Calculations with PBE in Quantum ESPRESSO 7.5 were performed for 8 crystals that contain rubidium, and the resulting shear modulus and static permittivity are collected in the table below.

```
crystal,shear modulus (GPa),static relative permittivity
RbF (CsCl type),10.80,14.74
RbCaF3 (cubic perovskite),26.25,16.08
RbF (P6_3/mmc),5.73,4.98
Rb8Se3S (Pm-3m),6.86,6.52
RbMgScN2 (P-4m2),18.73,12.57
RbKCl2 (P4/mmm),8.40,9.77
CsRbSr2Cl6 (Amm2),7.47,6.84
RbH (rock salt),8.55,8.86
```

The highest shear modulus in the table is found for RbCaF3 (26.25 GPa), the lowest for RbF (P6_3/mmc) (5.73 GPa). As a rule, the crystals with the higher shear modulus are also those with the higher static permittivity. This does not hold for RbMgScN2 and RbF (CsCl type). The shear modulus of RbMgScN2 is higher (18.73 GPa against 10.80 GPa), but its static permittivity is lower (12.57 against 14.74).